This brief covers 11 crystals of space group P-42m. For each, it gives density, refractive index and lattice parameter c. The values come from PBEsol calculations run in Quantum ESPRESSO 7.5.

| crystal | density (g/cm³) | long-wavelength refractive index | c (Å) |
|---|---|---|---|
| ZrHf3O8 | 9.543 | 2.273 | 5.15 |
| Zr3HfO8 | 7.271 | 2.333 | 5.17 |
| AlGa2BN4 | 5.051 | 2.350 | 4.24 |
| ScAlGa2N4 | 4.689 | 2.451 | 4.52 |
| YAl2GaN4 | 4.499 | 2.456 | 4.68 |
| ScAl2InN4 | 4.490 | 2.451 | 4.74 |
| LiTaCu2S4 | 4.184 | 2.248 | 5.97 |
| ScAl2GaN4 | 4.019 | 2.389 | 4.56 |
| Mg4Te2SeS | 3.376 | 2.278 | 6.07 |
| Li2NbAgS4 | 2.672 | 1.935 | 5.81 |
| Li2VCuS4 | 2.327 | 2.075 | 5.28 |

The trend is negative. A larger lattice parameter c usually comes with a lower refractive index. Compare YAl2GaN4 with AlGa2BN4. The lattice parameter c of YAl2GaN4 is larger, at 4.68 Å against 4.24 Å. The refractive index of YAl2GaN4 is higher, at 2.456 against 2.350. This breaks the trend. One more case is Mg4Te2SeS against Li2VCuS4. For lattice parameter c, Mg4Te2SeS has 6.07 Å and Li2VCuS4 has 5.28 Å. For refractive index, Mg4Te2SeS has 2.278 and Li2VCuS4 has 2.075. Mg4Te2SeS thus combines the larger lattice parameter c with the higher refractive index. At the top of the refractive index range is YAl2GaN4, with 2.456. At the bottom is Li2NbAgS4, with 1.935.